**Calculated defect formation energy and maximum shift of a host atom of tantalum vacancies**

We consider here 11 tantalum vacancies, whose defect formation energy and maximum shift of a host atom were computed with PBEsol in the unnamed plane-wave code and are listed in the table that follows.

```
crystal     crystal structure                                                                                defect  defect formation energy (eV)  max. shift of a host atom (Å)
Ta2F                     Fmmm                                                          Ta vacancy, cell of 35 atoms                          1.52                           0.37
Ta3V                     P2/m  Ta vacancy (14-fold site), −0.8% biaxial strain in the (001) plane, cell of 31 atoms                          2.63                           0.29
Ta2NbAl12W               Pmmm                                                          Ta vacancy, cell of 31 atoms                          1.89                           0.16
Ta4Co3                 P6/mmm                                           Ta vacancy (15-fold site), cell of 27 atoms                          3.40                           0.14
KTaO3        cubic perovskite                                                          Ta vacancy, cell of 39 atoms                         18.33                           0.13
TaMoN2                    P-6                                            Ta vacancy (6-fold site), cell of 35 atoms                          1.28                           0.11
Ta2WMoP4                 Amm2                                            Ta vacancy (site 1 of 2), cell of 23 atoms                          3.53                           0.10
TaCr2                P6_3/mmc                                                          Ta vacancy, cell of 35 atoms                          4.95                           0.09
Ta3V3B4                  P2/m                                           Ta vacancy (12-fold site), cell of 29 atoms                          3.58                           0.09
TaNbP2                     Pc                                                          Ta vacancy, cell of 31 atoms                          4.72                           0.08
TaB                 rock salt                                                          Ta vacancy, cell of 31 atoms                          7.19                           0.03
```

At 18.33 eV, the defect formation energy of the Ta vacancy in KTaO3 is the highest in the table, whereas that of the Ta vacancy in TaMoN2, at 1.28 eV, is the lowest. Taken as a whole, the table shows the maximum shift of a host atom decreasing as the defect formation energy increases, albeit not in every case. Compare the Ta vacancy in KTaO3 with the Ta vacancy in Ta3V3B4. With 18.33 eV against 3.58 eV, the Ta vacancy in KTaO3 has a higher defect formation energy, yet its maximum shift of a host atom of 0.13 Å is larger than the 0.09 Å of the Ta vacancy in Ta3V3B4. In what follows the defects carry no charge, and the pure elements serve as the reference for atoms added or removed.